**Values of minimum direct gaps in crystals that contain selenium**

For 13 crystals that contain selenium I have put together the minimum direct gaps below. None of these numbers are measured. They come from LDA calculations run in Elk. Before these calculations, the structures were relaxed with PBEsol, which is a different method from the one used for the values here. Unlike the other columns, the mean atomic mass is simply worked out from the formula and is not a computed result.

| crystal | minimum direct gap (eV) | mean atomic mass (u) |
|---|---|---|
| Mg2SeS (R-3m) | 2.583 | 39.91 |
| MgSe (NiAs type) | 2.237 | 51.64 |
| MgSe (wurtzite) | 2.398 | 51.64 |
| MgSe (rock salt) | 2.384 | 51.64 |
| K2Se (antifluorite) | 2.102 | 52.39 |
| AlAgSeS (I2_12_12_1) | 1.364 | 61.47 |
| Na3SbSe4 (I-43m) | 0.765 | 63.33 |
| Sr4SeS3 (Pm-3m) | 2.162 | 65.70 |
| NaInSe2 (R-3m) | 1.066 | 73.94 |
| Lu2SeO2 (P-3m1) | 1.962 | 92.18 |
| Ba3SeS2 (P-6m2) | 2.062 | 92.51 |
| CdSe (wurtzite) | 0.376 | 95.69 |
| OsTeSe (Pmn2_1) | 0.978 | 132.27 |

Of the crystals in the table, Mg2SeS has the largest minimum direct gap (2.583 eV) and CdSe the smallest minimum direct gap (0.376 eV). As a rough guide, the crystals whose mean atomic mass is higher are mostly the ones whose minimum direct gap is smaller.

An example that does not fit is Ba3SeS2, whose mean atomic mass of 92.51 u is higher than the 63.33 u of Na3SbSe4, while its minimum direct gap, at 2.062 eV, is larger than the 0.765 eV of Na3SbSe4. If you separate out the 4 crystals that contain magnesium, their mean minimum direct gap is 2.401 eV, compared with 1.426 eV for the rest.